For 9 crystals of space group Pmm2 we tabulate the density of states near the Fermi level and mean nearest-neighbour distance. These are computed results, obtained with LDA using SIESTA. Bear in mind that the mean atomic mass is a property of the formula alone and not an output of the calculations.

\begin{tabular}{lrrr}
\hline
crystal & DOS within 0.2 eV of the Fermi level (states/eV per atom) & mean atomic mass (u) & mean nearest-neighbour distance (Å) \\
\hline
RhRu3 & 0.85 & 101.5 & 2.62 \\
CoRu3 & 1.04 & 90.5 & 2.55 \\
Na3Sb & 0.23 & 47.7 & 3.22 \\
Pd5Re3 & 0.78 & 136.3 & 2.67 \\
IrRu3 & 0.77 & 123.9 & 2.63 \\
Ni3CuAg2Sn2 & 0.50 & 86.6 & 2.58 \\
In4AsN3 & 0.10 & 72.0 & 2.22 \\
AlB3As4 & 0.05 & 44.9 & 2.01 \\
Zn3SbP & 0.17 & 69.8 & 2.47 \\
\hline
\end{tabular}

The highest density of states near the Fermi level in the table belongs to CoRu3, at 1.04 states/eV per atom, and the lowest to AlB3As4, at 0.05 states/eV per atom. The mean atomic mass and the density of states near the Fermi level tend to rise together: a higher mean atomic mass mostly goes with a higher density of states near the Fermi level. One case running against this is Pd5Re3, whose mean atomic mass (136.3 u) exceeds that of CoRu3 (90.5 u) while its density of states near the Fermi level (0.78 states/eV per atom) is lower than that of CoRu3 (1.04 states/eV per atom).